The maximum gap near the Fermi level and distance to the site's neighbours given below for 11 point defects in crystals that contain tin were obtained from r2SCAN calculations performed with VASP 6.6.1.

| crystal | crystal structure | defect | max. gap near the Fermi level (eV) | mean distance to neighbours (Å) |
|---|---|---|---|---|
| MgSnAsP | I2_12_12_1 | In-doped, cell of 32 atoms | 1.325 | 2.5971 |
| Hf2GeSnO6 | – | Zr-doped, sheet, cell of 30 atoms | 3.440 | 2.0991 |
| ZnSnSb2 | I-42d | Al-doped, cell of 32 atoms | 0.288 | 2.6864 |
| ZrHf2SnO8 | Pmmm | Nb-doped, cell of 24 atoms | 2.595 | 2.0707 |
| SnO2 | P4_2/mnm | B-doped, cell of 24 atoms | 2.014 | 2.0955 |
| Cs2SnCl6 | Fm-3m | 12.5% Ba | 2.870 | 3.4843 |
| TiSn3Se4S4 | Cm | P-doped, cell of 24 atoms | 0.234 | 2.3496 |
| SnC | P6_3mc | 6.25% B | 0.817 | 2.2106 |
| ThPtSn | half-Heusler | Hf-doped, cell of 24 atoms | 0.783 | 2.7455 |
| Ge2SnN4 | Cc | 12.5% Fe | 0.923 | 1.9607 |
| Si2Ge3SnN8 | Pm | 12.5% C | 1.248 | 1.9596 |

Within this set, the maximum gap near the Fermi level shows no systematic dependence on the distance to the site's neighbours. Zr-doped Hf2GeSnO6 and B-doped SnO2 have almost the same distance to the site's neighbours (2.0991 Å and 2.0955 Å) but clearly different values of maximum gap near the Fermi level (3.440 eV and 2.014 eV). The distance to the site's neighbours ranges from 1.9596 Å for Si2Ge3SnN8 with 12.5% C to 3.4843 Å for Cs2SnCl6 with 12.5% Ba.